A survey of maximum gap near the Fermi level and maximum atomic spin moment in point defects in crystals that contain tellurium

Below, 11 point defects in crystals that contain tellurium are compared by their maximum gap near the Fermi level and maximum atomic spin moment, each calculated with HSEsol as implemented in VASP 6.6.1. Before these calculations, all structures were relaxed with r2SCAN.

```
crystal     crystal structure                                      defect  max. gap near the Fermi level (eV)  max. spin moment of an atom (μB)
GaInTe2                     –                             11.1% Ge, sheet                                 0.8                              0.15
LiMn2InTe4              I-42m         In-on-Mn antisite, cell of 32 atoms                                 1.3                              4.42
MgCdTe2                  P3m1                  Sb-doped, cell of 36 atoms                                 1.4                              0.21
Cd2TeSe                 P-4m2                   V-doped, cell of 32 atoms                                 0.8                              2.20
MgTe                 wurtzite            H interstitial, cell of 37 atoms                                 2.9                              0.09
Cs2MnTe2                 C2/c                   K-doped, cell of 30 atoms                                 2.9                              4.42
CrSiTe3                     –           Fe-doped, sheet, cell of 30 atoms                                 0.8                              3.44
ZnCdTe2                 P-4m2                                    12.5% Bi                                 1.3                              0.03
ScSbTe2Se                   –  Te-on-Sb antisite, sheet, cell of 35 atoms                                 0.6                              0.24
GaInAg2Te4                I-4                  Sn-doped, cell of 40 atoms                                 0.4                              0.09
MgHgTeSe                  R3m         Mg-on-Te antisite, cell of 28 atoms                                 0.9                              0.10
```

We find no consistent pattern linking the maximum gap near the Fermi level to the maximum atomic spin moment in this table.